Table of formation energy and volume per atom for crystals of space group P4/mbm

None of the numbers below were measured. The formation energy and volume per atom of these 8 crystals of space group P4/mbm were calculated with PBEsol in VASP.

| crystal | formation energy (eV/atom) | volume per atom (Å³) |
|---|---|---|
| Mo3P2 | −0.364 | 13.806 |
| Hf3B2 | −0.499 | 14.174 |
| Lu2CdPd2 | −0.762 | 20.344 |
| Sc2Pd2Pb | −0.781 | 19.036 |
| Ti2PtSi2 | −0.968 | 14.485 |
| Tl3GeF7 | −2.124 | 16.957 |
| Tl3SiF7 | −2.452 | 16.328 |
| Sr2MgWO6 | −2.687 | 12.559 |

Of all the crystals here, Mo3P2 has the highest formation energy (−0.364 eV/atom) and Sr2MgWO6 the lowest (−2.687 eV/atom). Sorting the crystals by volume per atom does not bring any clear order to their formation energies.